### Calculated defect formation energy, maximum shift of a host atom and density of states near the Fermi level for hydrogen interstitials

I ran PBE calculations in VASP 6.6.1 for 12 hydrogen interstitials, and the table collects the resulting defect formation energy, maximum shift of a host atom and density of states near the Fermi level.

```
crystal   crystal structure                                                                       defect  defect formation energy (eV)  max. shift of a host atom (Å)  DOS within 0.4 eV of the Fermi level (states/eV per atom)
Pt                      fcc                                             H interstitial, cell of 28 atoms                           0.6                          0.035                                                        1.4
MoB2                   R-3m                                             H interstitial, cell of 25 atoms                           1.0                          0.065                                                        0.3
LiMg                   Amm2  H interstitial, −1.5% biaxial strain in the (10-10) plane, cell of 33 atoms                          -0.3                          0.076                                                        0.4
MgZn2           cubic Laves                                             H interstitial, cell of 25 atoms                           0.8                          0.098                                                        0.3
TaW3Si8                C2/m                                             H interstitial, cell of 37 atoms                           0.9                          0.130                                                        0.2
Al3NiAg2             P4/mmm                                             H interstitial, cell of 25 atoms                           1.0                          0.134                                                        0.3
Hf4CN3                Pm-3m                                             H interstitial, cell of 33 atoms                           1.7                          0.135                                                        0.3
ZrTaCN                  R3m                                             H interstitial, cell of 29 atoms                           1.6                          0.144                                                        0.3
ZrTiN2               P4/mmm                                             H interstitial, cell of 33 atoms                           1.8                          0.197                                                        0.4
KYPt2P2                Pmm2                                             H interstitial, cell of 25 atoms                           0.3                          0.239                                                        0.5
Ir3WO8                 Cmmm                                             H interstitial, cell of 25 atoms                           0.2                          0.302                                                        0.4
Ag5Pb2O6              P-31m                                             H interstitial, cell of 27 atoms                          -0.3                          0.713                                                        0.1
```

I looked for a link between the density of states near the Fermi level and the defect formation energy in these crystals and did not find a clear one. Splitting the table in two, I get a mean defect formation energy of 1.7 eV for the 3 crystals that contain nitrogen and of 0.5 eV for the rest. Each defect is neutral, and its energy is given for atoms exchanged with the pure elements.